**Computed values: outward shift of the neighbours and maximum shift of a host atom of point defects in crystals that contain oxygen**

Calculations with CHGNet 0.3.0+D3(BJ) in the chgnet package gave the outward shift of the neighbours and maximum shift of a host atom of 10 point defects in crystals that contain oxygen. These values are collected in the table.

| crystal | crystal structure | defect | mean outward shift of neighbours (Å) | max. shift of a host atom (Å) |
|---|---|---|---|---|
| NaCrO2 | R-3m | Cr vacancy, cell of 27 atoms | 0.21 | 0.23 |
| Li2HfWO6 | R3 | W-on-Li antisite (3-fold site), cell of 40 atoms | 0.01 | 0.15 |
| LiCo3O6 | C2/m | Co vacancy (site 2 of 2), cell of 29 atoms | 0.14 | 1.70 |
| MgZnO2 | P3m1 | Zn vacancy (site 2 of 3), cell of 35 atoms | 0.24 | 0.51 |
| LiTaO3 | Cmcm | Li vacancy, cell of 29 atoms | 0.14 | 0.24 |
| Li2TaNbO6 | R3 | Ta-on-Li antisite (site 2 of 2), cell of 40 atoms | −0.07 | 0.15 |
| AlCuMo2O8 | P2 | Al-on-Mo antisite (4-fold site), cell of 24 atoms | 0.00 | 0.16 |
| NaCoO2 | R-3m | Na vacancy, cell of 27 atoms | 0.03 | 0.11 |
| ZrHfSi2O8 | I-4m2 | Zr vacancy, cell of 47 atoms | 0.10 | 0.20 |
| SrTiO3 | P4/mmm | O vacancy (site 1 of 2), +1.5% biaxial strain in the (001) plane, cell of 29 atoms | 0.07 | 0.19 |

Crystals with a larger maximum shift of a host atom mostly have a larger outward shift of the neighbours as well. Check the Al-on-Mo antisite in AlCuMo2O8 and the Na vacancy in NaCoO2 for yourself. The Al-on-Mo antisite in AlCuMo2O8 has the larger maximum shift of a host atom (0.16 Å, against 0.11 Å for the Na vacancy in NaCoO2), yet its outward shift of the neighbours (0.00 Å) is smaller than that of the Na vacancy in NaCoO2 (0.03 Å).